# Crystals of space group P4/mmm that contain oxygen: elastic constant C12 and Young's modulus

The elastic constant C12 and Young's modulus given here for 7 crystals of space group P4/mmm that contain oxygen are computed values. They come from MACE-MPA-0 calculations carried out with MACE.

```
crystal	C12 (GPa)	Young's modulus (GPa)
HfNbPb2O6	153.7	150.11
TiPbSO2	127.2	152.62
LaV2AgO6	135.9	161.84
CsYHf2O6	102.7	208.90
CsLiNb2O6	117.4	224.35
Ba3ZrHf2O9	86.3	232.41
Ca2TiSiO6	101.7	311.39
```

Crystals with a higher Young's modulus tend to have a lower elastic constant C12. The trend is not strict. An example against the trend is LaV2AgO6. Its Young's modulus of 161.84 GPa exceeds the 152.62 GPa of TiPbSO2. Its elastic constant C12 of 135.9 GPa is nonetheless higher than that of TiPbSO2, which is 127.2 GPa.

These calculations say nothing about whether all the crystals can be made. A few of them exist only on paper.